**Crystals that contain ruthenium, with calculated longitudinal speed of sound, transverse speed of sound and mean nearest-neighbour distance**

Using Quantum ESPRESSO 7.5 and LDA, the longitudinal speed of sound, transverse speed of sound and mean nearest-neighbour distance were calculated for 8 crystals that contain ruthenium. The results are tabulated below.

```
crystal      structure  longitudinal speed of sound (km/s)  transverse speed of sound (km/s)  mean nearest-neighbour distance (Å)
RuP2              Pnnm                                 8.1                              4.88                               2.2608
RuWSi     half-Heusler                                 5.8                              2.82                               2.4849
NbRuSi    half-Heusler                                 6.2                              2.77                               2.5200
Al2Ru             Fddd                                 7.3                              4.23                               2.5463
LiAl2Ru        Heusler                                 6.6                              3.60                               2.5651
AlRu2Mo        Heusler                                 6.5                              3.18                               2.6057
TiRu         CsCl type                                 6.7                              3.64                               2.6168
Ti3RuOs2         P-3m1                                 6.0                              3.29                               2.6248
```

Among the crystals listed, RuP2 has the highest longitudinal speed of sound, at 8.1 km/s, while RuWSi has the lowest, at 5.8 km/s. There is a general tendency for the longitudinal speed of sound to increase along with the transverse speed of sound, with some departures from it. A case that does not fit is the comparison of RuWSi (transverse speed of sound 2.82 km/s, longitudinal speed of sound 5.8 km/s) with NbRuSi (transverse speed of sound 2.77 km/s, longitudinal speed of sound 6.2 km/s), where the higher transverse speed of sound is accompanied by a lower longitudinal speed of sound.